### Refractive index, formation energy and density of crystals of two elements

We ran PBE calculations in Quantum ESPRESSO on 11 crystals of two elements, and the table shows the resulting refractive index, formation energy and density.

| crystal | structure | long-wavelength refractive index | formation energy (eV/atom) | density (g/cm³) |
|---|---|---|---|---|
| BeSe | wurtzite | 2.450 | -0.792 | 4.206 |
| BaTe | rock salt | 2.439 | -1.809 | 4.978 |
| AlN | NiAs type | 2.317 | -1.094 | 3.932 |
| ZrO2 | P2_1/c | 2.286 | -3.439 | 5.673 |
| BaS2 | C2/c | 2.240 | -1.451 | 3.702 |
| HfO2 | I4_1/amd | 2.007 | -3.486 | 8.212 |
| Al2O3 | R3m | 1.818 | -2.885 | 3.620 |
| LiI | wurtzite | 1.776 | -1.350 | 3.324 |
| KBr | rock salt | 1.584 | -1.842 | 2.650 |
| SiO2 | P3_221 | 1.559 | -2.793 | 2.487 |
| BeF2 | P6_222 | 1.319 | -3.257 | 2.061 |

Crystals with a higher density mostly have a higher refractive index as well, although the trend is not strict. HfO2 and BeSe break the pattern: HfO2 has the higher density of the two (8.212 g/cm³ versus 4.206 g/cm³), and still its refractive index (2.007) is lower than that of BeSe (2.450). Of all the crystals in the table, BeSe has the highest refractive index at 2.450, while BeF2 has the lowest at 1.319.